Here we have 10 crystals of two elements, and the table gives their maximum zone-centre phonon frequency without LO shift and mean nearest-neighbour distance as we calculate them with r2SCAN in VASP. One column is not a calculated result: the mean atomic mass, which we read off the formula.

```
crystal     structure  mean atomic mass (u)  max. phonon at Γ, no LO shift (cm⁻¹)  mean nearest-neighbour distance (Å)
MoB2         P6_3/mmc                 39.19                                   768                                1.948
Lu2O3           P-3m1                 79.59                                   541                                2.226
CsO              Immm                 74.45                                   825                                2.232
CdO         rock salt                 64.20                                   270                                2.362
SnS2             Pbcn                 60.94                                   348                                2.527
Mg2Ni    antifluorite                 35.77                                   276                                2.633
Sn3As4          P-43m                 93.69                                   224                                2.653
GaAs        rock salt                 72.32                                   113                                2.663
HfTa2     cubic Laves                180.13                                   229                                2.919
Au2Pb     cubic Laves                200.38                                   174                                3.008
```

If we scan the maximum zone-centre phonon frequency without LO shift column, CsO comes out on top and GaAs ends up at the bottom. Maximum zone-centre phonon frequency without LO shift and mean nearest-neighbour distance tend to pull in opposite directions here: a higher maximum zone-centre phonon frequency without LO shift usually comes with a smaller mean nearest-neighbour distance.

Compare CsO with MoB2. With 825 cm⁻¹ against 768 cm⁻¹, CsO has the higher maximum zone-centre phonon frequency without LO shift, yet its mean nearest-neighbour distance of 2.232 Å comes out larger than the 1.948 Å we find for MoB2. Among these crystals, 3 contain oxygen. Their maximum zone-centre phonon frequency without LO shift averages 545 cm⁻¹, compared with 305 cm⁻¹ for the others.